Calculated maximum gap near the Fermi level and maximum atomic spin moment for point defects in crystals that contain oxygen

The table lists 13 point defects in crystals that contain oxygen with their maximum gap near the Fermi level and maximum atomic spin moment, calculated with TASK in VASP. Each crystal structure had been relaxed with r2SCAN beforehand.

```json
[
  {"crystal": "LaVO4", "crystal structure": "I4_1/amd", "defect": "25% W", "max. gap near the Fermi level (eV)": 3.583, "max. spin moment of an atom (μB)": 0.329},
  {"crystal": "TiO2", "crystal structure": "Pnma", "defect": "6.25% Sb", "max. gap near the Fermi level (eV)": 3.305, "max. spin moment of an atom (μB)": 0.240},
  {"crystal": "SiO2", "crystal structure": "P4_12_12", "defect": "Pt-doped, cell of 24 atoms", "max. gap near the Fermi level (eV)": 3.031, "max. spin moment of an atom (μB)": 0.989},
  {"crystal": "ZrSiO4", "crystal structure": "I4_1/amd", "defect": "W-doped, cell of 48 atoms", "max. gap near the Fermi level (eV)": 2.985, "max. spin moment of an atom (μB)": 1.715},
  {"crystal": "MgSiO3", "crystal structure": "C2/c", "defect": "25% Sb", "max. gap near the Fermi level (eV)": 2.883, "max. spin moment of an atom (μB)": 0.250},
  {"crystal": "SnO2", "crystal structure": "rutile", "defect": "25% Na", "max. gap near the Fermi level (eV)": 2.363, "max. spin moment of an atom (μB)": 0.740},
  {"crystal": "Ta3NbO10", "crystal structure": "Cm", "defect": "5% N", "max. gap near the Fermi level (eV)": 1.772, "max. spin moment of an atom (μB)": 0.605},
  {"crystal": "Sr2In2O5", "crystal structure": "Ima2", "defect": "P-doped, cell of 36 atoms", "max. gap near the Fermi level (eV)": 1.755, "max. spin moment of an atom (μB)": 0.405},
  {"crystal": "In2Si2O7", "crystal structure": "Fd-3m", "defect": "As-doped, cell of 44 atoms", "max. gap near the Fermi level (eV)": 1.726, "max. spin moment of an atom (μB)": 0.222},
  {"crystal": "Bi2SeO2", "crystal structure": "I4/mmm", "defect": "Cr-doped, cell of 25 atoms", "max. gap near the Fermi level (eV)": 1.589, "max. spin moment of an atom (μB)": 3.348},
  {"crystal": "Ba2LaRuO6", "crystal structure": "P-1", "defect": "Se-doped, cell of 40 atoms", "max. gap near the Fermi level (eV)": 1.220, "max. spin moment of an atom (μB)": 2.185},
  {"crystal": "V2O5", "crystal structure": "Pmmn", "defect": "Ru-doped, cell of 28 atoms", "max. gap near the Fermi level (eV)": 1.098, "max. spin moment of an atom (μB)": 0.539},
  {"crystal": "WO3", "crystal structure": "P6/mmm", "defect": "11.1% Pt", "max. gap near the Fermi level (eV)": 0.777, "max. spin moment of an atom (μB)": 0.560}
]
```

The maximum gap near the Fermi level does not follow the maximum atomic spin moment in any clear way here. Of all entries, Cr-doped Bi2SeO2 has the largest maximum atomic spin moment (3.348 μB) and As-doped In2Si2O7 has the smallest (0.222 μB).